## Computed mean nearest-neighbour distance and density in crystals that contain tellurium

For 17 crystals that contain tellurium, the mean nearest-neighbour distance and density were calculated with OFR2 in VASP, and the results are collected in the table. The mean atomic mass requires no calculation beyond the formula, so it is not a computed result.

| crystal | mean atomic mass (u) | mean nearest-neighbour distance (Å) | density (g/cm³) |
|---|---|---|---|
| PbTe (NiAs type) | 167.40 | 3.247 | 8.148 |
| ZrTe (NiAs type) | 109.41 | 2.909 | 7.721 |
| ZrTe (Pnma) | 109.41 | 2.868 | 7.535 |
| TiTe (NiAs type) | 87.73 | 2.772 | 7.000 |
| BiTe (P6_3/mmc) | 168.29 | 3.101 | 6.990 |
| MgZn5Te6 (P-31m) | 93.07 | 2.850 | 6.576 |
| Lu4GeSnTe2 (I-4) | 143.30 | 2.781 | 6.525 |
| CuAgHgSiTe4 (I-4) | 113.81 | 2.603 | 6.521 |
| Lu2SnTe (I-42d) | 149.06 | 2.891 | 6.500 |
| MgZnTe2 (P-31m) | 86.22 | 2.890 | 5.894 |
| CdTe (zinc blende) | 120.00 | 2.812 | 5.821 |
| Cd2TeSe (P-4m2) | 107.85 | 2.694 | 5.758 |
| BeCu2GeTe2Se2 (C2) | 77.73 | 2.363 | 5.739 |
| Cd4TeSeS2 (Cm) | 90.04 | 2.585 | 5.357 |
| MgCdTe2 (Cm) | 97.98 | 2.780 | 4.855 |
| MgCdTeS (Cm) | 74.09 | 2.551 | 4.407 |
| Mg2TeSe (P-4m2) | 63.80 | 2.628 | 3.639 |

Of the crystals in the table, PbTe has the highest density at 8.148 g/cm³, and Mg2TeSe has the lowest, at 3.639 g/cm³. Crystals with a larger mean nearest-neighbour distance tend to have a higher density as well. MgZnTe2 and TiTe go against this tendency. The mean nearest-neighbour distance of MgZnTe2 is larger (2.890 Å against 2.772 Å), while its density is lower: 5.894 g/cm³ against 7.000 g/cm³. The mean nearest-neighbour distance does not settle the density, as TiTe and MgCdTe2 show. Their mean nearest-neighbour distance is close (2.772 Å against 2.780 Å), while their density is 7.000 g/cm³ against 4.855 g/cm³.